**Point defects in crystals that contain gallium: distance to the site's neighbours and change in volume per atom**

This screening covers 17 point defects in crystals that contain gallium. For each crystal, the distance to the site's neighbours and change in volume per atom were computed at the LDA level using CP2K.

```
crystal      crystal structure                      defect  mean distance to neighbours (Å)  change in volume (%)
Ga2O3                     R-3c                      25% Cd                            2.237                 8.361
AlGa3P4                   P3m1                    16.7% Si                            2.270                -0.837
ScGaN2                    R-3m                      25% Ca                            2.276                 2.929
Ga3P2N                    P3m1   O-doped, cell of 24 atoms                            2.309                 3.062
GaInSe2                    R3m  Co-doped, cell of 28 atoms                            2.357                -1.340
Ga3In2As5                   Cm                      25% Ge                            2.485                -0.699
GaP                zinc blende                    12.5% Bi                            2.545                 5.999
Ga2In2As3P                 R3m                    16.7% Ge                            2.567                -0.191
Zn2GaCuS4                I-42m                    12.5% Br                            2.569                 5.159
Ga3In2SbAs4                R3m                    16.7% Cd                            2.569                -0.331
GaCdSbSe                   R3m                      25% Ag                            2.596                -1.506
GaSb                  wurtzite                      25% Ge                            2.640                 2.006
AlGa4Sb5                  Imm2                      25% Ge                            2.691                 2.072
Ga4Sb3P                  P-43m                    8.33% Te                            2.701                 1.012
GaInSbAs                   R3m  Sn-doped, cell of 28 atoms                            2.702                 0.615
Ga3InTeSe3                P3m1  Cd-doped, cell of 32 atoms                            2.728                -0.993
GaAgTe2                  I-42d  Hg-doped, cell of 32 atoms                            2.772                 0.890
```

The change in volume per atom of Ga2O3 with 25% Cd is the largest in this set, at 8.361 %. At the other end, GaCdSbSe with 25% Ag has a change in volume per atom of -1.506 %. The data give no sign of a systematic connection between distance to the site's neighbours and change in volume per atom. In distance to the site's neighbours, Ga2In2As3P with 16.7% Ge and Zn2GaCuS4 with 12.5% Br are almost the same, with 2.567 Å and 2.569 Å. In change in volume per atom, they differ markedly, with -0.191 % and 5.159 %.